**Table of density, formation energy and volume per atom for crystals that contain germanium**

This table gives density, formation energy and volume per atom for 8 crystals that contain germanium. They were computed in the unnamed plane-wave code at the PBEsol level. The column of mean atomic mass is derived from the formula alone and involves no calculation.

\begin{tabular}{lrrrr}
\hline
crystal & density (g/cm³) & formation energy (eV/atom) & mean atomic mass (u) & volume per atom (Å³) \\
\hline
HfSi2Ge3N8 (Pm) & 5.406 & -0.666 & 40 & 12.388 \\
CoNi3Si3Ge (Pm) & 6.763 & -0.542 & 49 & 12.029 \\
Si5Ge5Sn2 (P3m1) & 4.384 & 0.075 & 62 & 23.389 \\
SiGe7Sn2 (Cm) & 5.203 & 0.042 & 77 & 24.700 \\
Pd4SiGe (P-6m2) & 10.238 & -0.504 & 88 & 14.229 \\
PdGe (Pnma) & 9.396 & -0.511 & 90 & 15.822 \\
LaInGe (P6\_3/mmc) & 7.147 & -0.594 & 109 & 25.275 \\
Pt4SiGe (P4/mmm) & 15.355 & -0.579 & 147 & 15.880 \\
\hline
\end{tabular}

Crystals with a higher density mostly have a higher mean atomic mass as well. HfSi2Ge3N8 and Si5Ge5Sn2 go against this tendency. The density of HfSi2Ge3N8 is higher (5.406 g/cm³ against 4.384 g/cm³), yet its mean atomic mass is lower: 40 u against 62 u. Density is mean atomic mass divided by volume per atom. The atoms of Si5Ge5Sn2 are heavier on average than those of HfSi2Ge3N8, but their volume per atom is larger, 23.389 Å³ against 12.388 Å³. This makes Si5Ge5Sn2 the less dense of the two.